For 8 crystals of space group P4/nmm, the table gives the density, volume per atom and formation energy. These are calculated values, obtained with PET-MAD-S 1.6 in UPET. The mean atomic mass column is derived from the formula and is not a computed property.

```json
[
  {"crystal": "RuSiGe", "density (g/cm³)": 7.4, "volume per atom (Å³)": 15.1, "mean atomic mass (u)": 67, "formation energy (eV/atom)": -0.2613},
  {"crystal": "PbClF", "density (g/cm³)": 7.1, "volume per atom (Å³)": 20.5, "mean atomic mass (u)": 87, "formation energy (eV/atom)": -2.0575},
  {"crystal": "HfCd", "density (g/cm³)": 11.4, "volume per atom (Å³)": 21.2, "mean atomic mass (u)": 145, "formation energy (eV/atom)": -0.0966},
  {"crystal": "BaAgSeF", "density (g/cm³)": 6.3, "volume per atom (Å³)": 22.6, "mean atomic mass (u)": 86, "formation energy (eV/atom)": -2.3057},
  {"crystal": "Ag2BrCl", "density (g/cm³)": 6.0, "volume per atom (Å³)": 22.9, "mean atomic mass (u)": 83, "formation energy (eV/atom)": -0.5884},
  {"crystal": "BaBrF", "density (g/cm³)": 5.1, "volume per atom (Å³)": 25.5, "mean atomic mass (u)": 79, "formation energy (eV/atom)": -3.5284},
  {"crystal": "NaMgSb", "density (g/cm³)": 3.4, "volume per atom (Å³)": 27.2, "mean atomic mass (u)": 56, "formation energy (eV/atom)": -0.6654},
  {"crystal": "CsKAgSbCl6", "density (g/cm³)": 3.4, "volume per atom (Å³)": 30.1, "mean atomic mass (u)": 61, "formation energy (eV/atom)": -1.4811}
]
```

Crystals with a higher density tend to have a smaller volume per atom, though the trend has exceptions. There are exceptions, HfCd among them. Its density (11.4 g/cm³) is higher than that of RuSiGe (7.4 g/cm³), while its volume per atom (21.2 Å³) is larger than that of RuSiGe (15.1 Å³). For HfCd against RuSiGe, the larger volume per atom is outweighed by heavier atoms: the mean atomic mass is 145 u for HfCd and 67 u for RuSiGe. Since density is mean atomic mass divided by volume per atom, HfCd is the denser crystal.